## Calculated mean nearest-neighbour distance, band gap and density of crystals that contain selenium

Calculated mean nearest-neighbour distance, band gap and density for 13 crystals that contain selenium are given in the table. The calculations used r2SCAN as implemented in VASP 6.6.1. Unlike the other columns, the mean atomic mass is taken from the formula rather than from any calculation.

| crystal | structure | mean nearest-neighbour distance (Å) | band gap (eV) | density (g/cm³) | mean atomic mass (u) |
|---|---|---|---|---|---|
| Hg2TeSe | P4/mmm | 2.963 | 0.00 | 9.665 | 152 |
| GeSn5Se6 | C2/m | 2.915 | 0.00 | 5.964 | 95 |
| CdPb2Te2Se | P3m1 | 2.912 | 1.11 | 5.925 | 143 |
| BiSeCl | Pnma | 2.810 | 2.01 | 6.093 | 108 |
| ZrSe2 | I4_1/amd | 2.666 | 0.22 | 5.111 | 83 |
| Cd6Te2Se3S | P3m1 | 2.663 | 0.51 | 5.467 | 100 |
| HfTiSe4 | Imma | 2.594 | 0.00 | 6.184 | 90 |
| TiSn3TeSe3S4 | Cm | 2.579 | 0.00 | 4.857 | 75 |
| Li4Se3S | P3m1 | 2.520 | 0.63 | 3.318 | 37 |
| Al2Ag2TeSe3 | C2 | 2.492 | 1.68 | 5.060 | 79 |
| TiHg2Se4 | I-4 | 2.489 | 0.76 | 6.467 | 109 |
| Zn2HgSeS2 | P3m1 | 2.400 | 0.46 | 5.819 | 79 |
| Sr2CuSeO6 | I4/m | 1.990 | 0.75 | 5.861 | 41 |

Of the crystals listed, Hg2TeSe has the largest mean nearest-neighbour distance, at 2.963 Å, while Sr2CuSeO6 has the smallest, at 1.990 Å. There is a general tendency for the mean atomic mass to be higher in crystals whose mean nearest-neighbour distance is larger, with some departures. Compare ZrSe2 with TiHg2Se4. The mean nearest-neighbour distance is 2.666 Å for ZrSe2 and 2.489 Å for TiHg2Se4, so it is larger for ZrSe2, yet the mean atomic mass of ZrSe2, 83 u, is lower than the 109 u of TiHg2Se4. Li4Se3S and TiHg2Se4 have nearly the same mean nearest-neighbour distance (2.520 Å and 2.489 Å), but clearly different mean atomic masses (37 u and 109 u).